# Calculated volume per atom and density for a set of crystals of space group P-3m1 that contain oxygen

Calculations with PBEsol in VASP provided the volume per atom and density of the 11 crystals of space group P-3m1 that contain oxygen collected in the following table. The column for mean atomic mass is derived from the composition of each crystal rather than from the calculations.

```
crystal	volume per atom (Å³)	density (g/cm³)	mean atomic mass (u)
Rb2BaO2	26.1	4.3	68.05
Na2HfO3	13.7	5.5	45.41
RbH3O2	10.3	3.2	20.08
NiO2	10.2	4.9	30.23
BeGe2O3	10.1	5.5	33.71
MgZn2O3	9.6	5.9	33.84
MgO	9.5	3.5	20.15
Mg2ZnO3	9.5	4.7	27.00
Be2PbO3	9.3	8.2	45.54
B2O	8.4	2.5	12.54
Mg2H2O3	8.4	2.8	14.09
```

A higher density is, for the most part, accompanied by a higher mean atomic mass. One deviation concerns BeGe2O3 and Rb2BaO2. The density is higher for BeGe2O3, at 5.5 g/cm³ against 4.3 g/cm³, but the mean atomic mass of BeGe2O3, 33.71 u, is lower than that of Rb2BaO2, 68.05 u. The volume per atom of Rb2BaO2 is 26.1 Å³, whereas that of BeGe2O3 is 10.1 Å³. Because density is the mean atomic mass divided by this volume, the more spacious arrangement of Rb2BaO2 makes it the less dense crystal even though its atoms are heavier. The density ranges from 2.5 g/cm³ for B2O to 8.2 g/cm³ for Be2PbO3.